The 14 crystals that contain scandium in this table are compared by transverse speed of sound, elastic constant C12 and elastic constant C11. The calculations used PET-MAD-S 1.6 and were run in UPET.

```
crystal     structure  transverse speed of sound (km/s)  C12 (GPa)  C11 (GPa)
LaSc2S4Cl      P4/mmm                             2.415         61      89.36
Y2Sc5GaN8      P4/mmm                             5.203         76     344.33
ScBSe3           R-3c                             2.737         48     124.79
Sc3AgN          Pm-3m                             3.695         77     204.43
Sc4Zn2CuIr       R-3m                             2.611         59     155.22
Sc4CN3          Pm-3m                             5.949         88     368.47
La3ScC          Pm-3m                             1.913         19      77.23
Sc3SnC          Pm-3m                             3.972         38     208.13
Sc2GeS           R-3m                             3.435         37     135.09
Sc6VTe2         P-62m                             2.665         48     104.09
YSc2InAs4      I4/mmm                             2.695         34     166.44
ScAlAs2          P3m1                             1.836         45      86.40
ScAg        CsCl type                             2.380         63     107.79
ScV2N2Cl        P-6m2                             4.405         23     249.89
```

No crystal in the table exceeds the elastic constant C11 of Sc4CN3, which is 368.47 GPa, and none falls below that of La3ScC, which is 77.23 GPa. Crystals with a higher transverse speed of sound tend to have a higher elastic constant C11.

ScBSe3 and Sc4Zn2CuIr run against this tendency. Although the transverse speed of sound of ScBSe3 is higher, 2.737 km/s as against 2.611 km/s, its elastic constant C11 (124.79 GPa) is lower than that of Sc4Zn2CuIr (155.22 GPa). Another exception is Sc2GeS. Its transverse speed of sound of 3.435 km/s is higher than the 2.695 km/s of YSc2InAs4, yet its elastic constant C11, 135.09 GPa, is lower than that of YSc2InAs4 (166.44 GPa). The mean elastic constant C11 is 291.78 GPa for the 4 crystals that contain nitrogen and 125.45 GPa for all others.